## Density of states near the Fermi level, Debye temperature, Fermi velocity and density of crystals of space group P6/mmm

Listed below are 10 crystals of space group P6/mmm together with their density of states near the Fermi level, Debye temperature, Fermi velocity and density. All values were obtained from PBEsol calculations performed in VASP.

```
crystal  DOS within 0.2 eV of the Fermi level (states/eV per atom)  elastic Debye temperature (K)  mean Fermi velocity (×10⁵ m/s)  density (g/cm³)
Cu2Mo                                                         0.86                         434.35                             2.9              9.8
ThCu2                                                         0.69                         236.46                             4.2             10.7
TaAl2                                                         0.64                         339.07                             4.1              8.1
SrAl2                                                         0.54                         330.38                             6.3              3.1
Sn                                                            0.49                         198.36                            14.2              7.3
WB2                                                           0.45                         569.56                             7.5             13.1
VB2                                                           0.39                        1163.50                             5.0              5.2
TaB2                                                          0.34                         655.54                             8.8             12.4
NbB2                                                          0.33                         880.49                             8.4              7.0
ScB2                                                          0.31                        1119.05                             6.1              3.7
```

The Debye temperature ranges from 198.36 K for Sn to 1163.50 K for VB2. As a tendency, the density of states near the Fermi level is lower for crystals whose Debye temperature is higher. The tendency does not hold for Cu2Mo and Sn. Although the Debye temperature of Cu2Mo is higher (434.35 K compared with 198.36 K), its density of states near the Fermi level, 0.86 states/eV per atom, is higher than that of Sn, 0.49 states/eV per atom.